This table reports the minimum direct gaps of 6 crystals that contain scandium, calculated with LDA using VASP 6.6.1. The geometries used here come from an earlier relaxation with PBE+D3(BJ). The mean atomic mass is not a calculated result but follows directly from the chemical formula.

| crystal | structure | minimum direct gap (eV) | mean atomic mass (u) |
|---|---|---|---|
| LiScS2 | P3m1 | 1.398 | 29 |
| ScGaS3 | P3m1 | 1.070 | 42 |
| Sc2SeS2 | P-3m1 | 1.479 | 47 |
| Sc3BiTe5Se | Cm | 0.384 | 106 |
| ScSb3Te4Se2 | Pm | 0.556 | 108 |
| ScInSe3 | P3m1 | 0.829 | 79 |

- Across the table, the minimum direct gap ranges from 0.384 eV for Sc3BiTe5Se to 1.479 eV for Sc2SeS2.
- In most cases, a larger minimum direct gap goes together with a lower mean atomic mass.
- One deviation concerns Sc2SeS2 and LiScS2, where the minimum direct gap is larger for Sc2SeS2 (1.479 eV, compared with 1.398 eV for LiScS2) but the mean atomic mass of Sc2SeS2 (47 u) is higher than that of LiScS2 (29 u).
- On average, crystals that contain sulfur (3 of them) show a minimum direct gap of 1.316 eV, and the others one of 0.590 eV.